We computed the substitution energy and distance to the site's neighbours of 12 point defects in crystals that contain phosphorus at the MACE-MPA-0 level in MACE 0.3.16, and the table gathers the values.

```
crystal     crystal structure                             defect  substitution energy (eV)  mean distance to neighbours (Å)
Ga3InP4                  Amm2          N-doped, cell of 32 atoms                       1.4                            2.120
CdGeP2                  I-42d         Co-doped, cell of 32 atoms                       0.3                            2.174
In6As5P                  P3m1          C-doped, cell of 48 atoms                       2.9                            2.292
Al3B2AsP4                 R3m         Ge-doped, cell of 40 atoms                       0.5                            2.325
Li2Fe2AsP                P4mm         Se-doped, cell of 24 atoms                       0.2                            2.367
Al5Ga3P8                 P3m1          O-doped, cell of 32 atoms                      -2.0                            2.432
SiP                         –  Te-doped, sheet, cell of 36 atoms                       0.6                            2.627
GaP               zinc blende         Pb-doped, cell of 32 atoms                       2.0                            2.662
TaNbMo2P4                Amm2         Pb-doped, cell of 24 atoms                       4.0                            2.672
Al4GaSb4P                 R3m         Ge-doped, cell of 40 atoms                       0.9                            2.736
AlIn5As4P2                 Pm         Te-doped, cell of 24 atoms                       0.2                            2.860
Ca3Hg3As2P                 P3         Si-doped, cell of 27 atoms                       0.8                            3.035
```

Of all the entries, Si-doped Ca3Hg3As2P reaches the largest distance to the site's neighbours (3.035 Å), while N-doped Ga3InP4 has the smallest distance to the site's neighbours (2.120 Å). Knowing the distance to the site's neighbours of a crystal in this set says little about its substitution energy. Defect energies are for neutral defects, with atoms exchanged with the pure elements.